## Electron affinity, band gap and ionisation energy computed for a set of sheets that contain indium

Computed values of the electron affinity, band gap and ionisation energy are given for 8 sheets that contain indium. We used r2SCAN+rVV10 within VASP 6.6.1. Structural relaxation preceded these calculations and used PBE+D3(BJ).

```
crystal,form,electron affinity (eV),band gap (eV),ionisation energy (eV)
InAgI4,2 layers,4.98,0.8,5.810
In2TeSe,2 layers,4.27,1.2,5.439
InTe,2 layers,4.00,1.3,5.278
GaInTe2,single layer,3.87,1.8,5.654
InS,"turned 180°, S over S",4.50,2.0,6.483
Ga2InSe2S,single layer,3.86,2.3,6.189
InBrO,2 layers,4.80,2.8,7.558
InClO,single layer,4.81,3.2,8.015
```

Crystals with a larger band gap tend to have a higher ionisation energy. The trend is not strict. The trend does not hold for InTe and InAgI4. InTe has a band gap of 1.3 eV, which is larger than the 0.8 eV of InAgI4. Its ionisation energy of 5.278 eV is still lower than the 5.810 eV of InAgI4. The ionisation energy spans from 5.278 eV for InTe to 8.015 eV for InClO. The mean ionisation energy is 5.457 eV over the 3 crystals that contain tellurium. It is 6.811 eV over the remaining crystals.